Listed are 7 point defects in crystals that contain sulfur with their gap between filled and empty levels and defect formation energy, each calculated with PBE+D3(BJ) in GPAW.

```
crystal    crystal structure                                                                      defect  gap between filled and empty levels (eV)  defect formation energy (eV)
Sn2SeS3                 P3m1                                            S interstitial, cell of 37 atoms                                      0.33                           1.0
Mo2TeSe2S               P3m1                  Te-on-Mo antisite (next to 3 S and 3 Se), cell of 24 atoms                                      0.02                           4.9
GaS                     R-3m  S interstitial, +2.4% biaxial strain in the (0001) plane, cell of 53 atoms                                      0.92                           1.4
GeS2                P4_2/nmc                                          Ge-on-S antisite, cell of 24 atoms                                      0.61                           2.6
W4Se3S5                 P3m1                                            W interstitial, cell of 37 atoms                                      0.00                           3.3
Mo2TeSeS2               P3m1                         Mo vacancy (next to 3 S and 3 Se), cell of 23 atoms                                      0.00                           5.7
PtSn2S6                P-3m1                                          S-on-Sn antisite, cell of 36 atoms                                      0.60                           2.7
```

As a tendency, crystals whose gap between filled and empty levels is larger have a lower defect formation energy. The tendency does not hold for the Ge-on-S antisite in GeS2 and the S interstitial in Sn2SeS3: the gap between filled and empty levels of the Ge-on-S antisite in GeS2 is larger (0.61 eV against 0.33 eV), but its defect formation energy, 2.6 eV, is higher than that of the S interstitial in Sn2SeS3, 1.0 eV. Each defect is neutral, and its energy refers to exchange of atoms with the pure elements.